This record gives calculated outward shift of the neighbours, defect formation energy and maximum shift of a host atom for 16 tungsten vacancies. The calculations were run in VASP with PBE+D3(BJ).

```
crystal,crystal structure,defect,mean outward shift of neighbours (Å),defect formation energy (eV),max. shift of a host atom (Å)
WSe2,P6_3/mmc,"W vacancy, −4.5% biaxial strain in the (0001) plane, cell of 23 atoms",-0.099,2.96,0.102
WMoTe2S2,P3m1,"W vacancy, cell of 23 atoms",-0.029,3.45,0.303
W4TeSe7,Cm,"W vacancy (site 4 of 4), cell of 23 atoms",-0.065,3.75,0.397
VWSe2S2,P-6m2,"W vacancy, cell of 23 atoms",-0.048,4.60,0.049
W3MoSe8,Pmm2,"W vacancy (site 2 of 3), cell of 23 atoms",-0.036,4.82,0.056
W2Mo2TeSe7,P3m1,"W vacancy (site 2 of 2), cell of 35 atoms",-0.010,4.82,0.059
NbW2MoSe8,Pmm2,"W vacancy (site 1 of 2), cell of 23 atoms",-0.039,4.87,0.052
W3MoSe7S,P3m1,"W vacancy (site 2 of 3), cell of 35 atoms",-0.061,4.87,0.065
TiWSeS3,P3m1,"W vacancy, cell of 23 atoms",0.015,5.09,0.407
TaWSe3S,P3m1,"W vacancy, cell of 23 atoms",0.022,5.15,0.119
WMoTeS3,P3m1,"W vacancy (next to 6 S), cell of 35 atoms",0.026,5.70,0.316
W2TeS3,Imm2,"W vacancy (site 3 of 3), cell of 23 atoms",0.021,6.05,0.114
TaWS4,P-6m2,"W vacancy, cell of 23 atoms",0.037,6.33,0.084
WMoS4,P-6m2,"W vacancy, cell of 23 atoms",0.000,6.43,0.079
W3MoS8,Pmm2,"W vacancy (site 2 of 3), cell of 23 atoms",0.000,6.44,0.080
W2MoS6,Cm,"W vacancy (site 1 of 2), cell of 26 atoms",-0.008,6.74,0.077
```

A larger outward shift of the neighbours mostly went together with a higher defect formation energy. The trend did not hold for the W vacancy in TaWSe3S compared with the W vacancy in W2MoS6. Although the W vacancy in TaWSe3S had the larger outward shift of the neighbours (0.022 Å versus −0.008 Å), its defect formation energy (5.15 eV) was lower than that of the W vacancy in W2MoS6 (6.74 eV). The W vacancy in TaWS4 came out with the largest outward shift of the neighbours, 0.037 Å. At the other end, the W vacancy in WSe2 gave −0.099 Å.

Only neutral defects were considered. The energies given assumed that atoms were exchanged with the pure elements.